The table below lists the density, density of states near the Fermi level and maximum zone-centre phonon frequency without LO shift of 12 crystals of space group Immm, all of which I calculated with PBEsol in the unnamed plane-wave code.

<table>
<tr><th>crystal</th><th>density (g/cm³)</th><th>DOS within 0.2 eV of the Fermi level (states/eV per atom)</th><th>max. phonon at Γ, no LO shift (cm⁻¹)</th></tr>
<tr><td>InAgAu2Sn2</td><td>11.2</td><td>0.4</td><td>144</td></tr>
<tr><td>In3Au</td><td>9.4</td><td>0.4</td><td>153</td></tr>
<tr><td>Ag4Pt</td><td>12.8</td><td>0.3</td><td>175</td></tr>
<tr><td>NbPt2</td><td>17.2</td><td>0.5</td><td>199</td></tr>
<tr><td>Cu4Pt</td><td>12.3</td><td>0.4</td><td>239</td></tr>
<tr><td>MnCu2</td><td>8.4</td><td>0.4</td><td>253</td></tr>
<tr><td>Zr3CN2</td><td>7.2</td><td>0.3</td><td>582</td></tr>
<tr><td>Hf2Ta3C5</td><td>14.0</td><td>0.3</td><td>656</td></tr>
<tr><td>HfTi2C3</td><td>8.0</td><td>0.2</td><td>680</td></tr>
<tr><td>WB4</td><td>8.9</td><td>0.1</td><td>866</td></tr>
<tr><td>Mg3RuC4</td><td>4.2</td><td>0.4</td><td>1423</td></tr>
<tr><td>Li3RuC4</td><td>3.5</td><td>0.3</td><td>1701</td></tr>
</table>

When I compared the maximum zone-centre phonon frequency without LO shift with the density, a higher maximum zone-centre phonon frequency without LO shift was most of the time linked to a lower density. I noticed at least one case that does not fit. With 656 cm⁻¹, the maximum zone-centre phonon frequency without LO shift of Hf2Ta3C5 is higher than the 153 cm⁻¹ of In3Au, but the density of Hf2Ta3C5 is higher, at 14.0 g/cm³ against 9.4 g/cm³. Of all the crystals in the table, Li3RuC4 has the highest maximum zone-centre phonon frequency without LO shift (1701 cm⁻¹) and InAgAu2Sn2 the lowest (144 cm⁻¹). If I only take the 5 crystals that contain carbon, the mean maximum zone-centre phonon frequency without LO shift is 1008 cm⁻¹. The other crystals give a mean of 290 cm⁻¹.